# Calculated density and band gap for crystals of three elements

This table collects calculated density and band gap for 13 crystals of three elements, obtained with WC in GPAW. The mean atomic mass is taken from the formula, so it is not an output of the calculations. As is usual for WC, the calculated band gaps are likely smaller than measured ones.

```json
[
  {"crystal": "AgInTe2 (P3m1)", "density (g/cm³)": 6.01, "mean atomic mass (u)": 119.5, "band gap (eV)": 0.00},
  {"crystal": "Sn3Te2Se (P-3m1)", "density (g/cm³)": 6.51, "mean atomic mass (u)": 115.1, "band gap (eV)": 0.00},
  {"crystal": "ZrBeSi (P6_3/mmc)", "density (g/cm³)": 4.97, "mean atomic mass (u)": 42.8, "band gap (eV)": 0.00},
  {"crystal": "NaZnN (half-Heusler)", "density (g/cm³)": 4.63, "mean atomic mass (u)": 34.1, "band gap (eV)": 0.00},
  {"crystal": "HfSn3O8 (P-4m2)", "density (g/cm³)": 8.13, "mean atomic mass (u)": 55.2, "band gap (eV)": 1.39},
  {"crystal": "YSc2N3 (Immm)", "density (g/cm³)": 5.00, "mean atomic mass (u)": 36.8, "band gap (eV)": 0.00},
  {"crystal": "Ga3SbAs2 (I-4m2)", "density (g/cm³)": 5.36, "mean atomic mass (u)": 80.1, "band gap (eV)": 0.00},
  {"crystal": "SnSF2 (P4/mmm)", "density (g/cm³)": 3.73, "mean atomic mass (u)": 47.2, "band gap (eV)": 0.00},
  {"crystal": "CdPbS2 (Pmn2_1)", "density (g/cm³)": 6.76, "mean atomic mass (u)": 95.9, "band gap (eV)": 1.01},
  {"crystal": "CuInS2 (I-42d)", "density (g/cm³)": 4.83, "mean atomic mass (u)": 60.6, "band gap (eV)": 0.00},
  {"crystal": "Mg2FeH6 (Fm-3m)", "density (g/cm³)": 2.86, "mean atomic mass (u)": 12.3, "band gap (eV)": 1.82},
  {"crystal": "GaBP2 (P3m1)", "density (g/cm³)": 3.73, "mean atomic mass (u)": 35.6, "band gap (eV)": 0.18},
  {"crystal": "Mg3AlSi8 (R-3m)", "density (g/cm³)": 2.40, "mean atomic mass (u)": 27.0, "band gap (eV)": 0.00}
]
```

As a tendency, the density increases with the mean atomic mass, so crystals with a higher mean atomic mass mostly show a higher density. Compared with HfSn3O8, AgInTe2 has a higher mean atomic mass (119.5 u against 55.2 u) but a lower density (6.01 g/cm³ against 8.13 g/cm³), which runs against the trend.

Density is the mean atomic mass divided by the volume per atom. For AgInTe2 the volume per atom is 33.0 Å³, against 11.3 Å³ for HfSn3O8, and this outweighs the heavier atoms of AgInTe2, which is therefore the less dense crystal. The density of HfSn3O8, 8.13 g/cm³, is the highest value in the table, and that of Mg3AlSi8, 2.40 g/cm³, is the lowest. On average, the density is 6.12 g/cm³ for the 3 crystals that contain tin and 4.66 g/cm³ for the rest.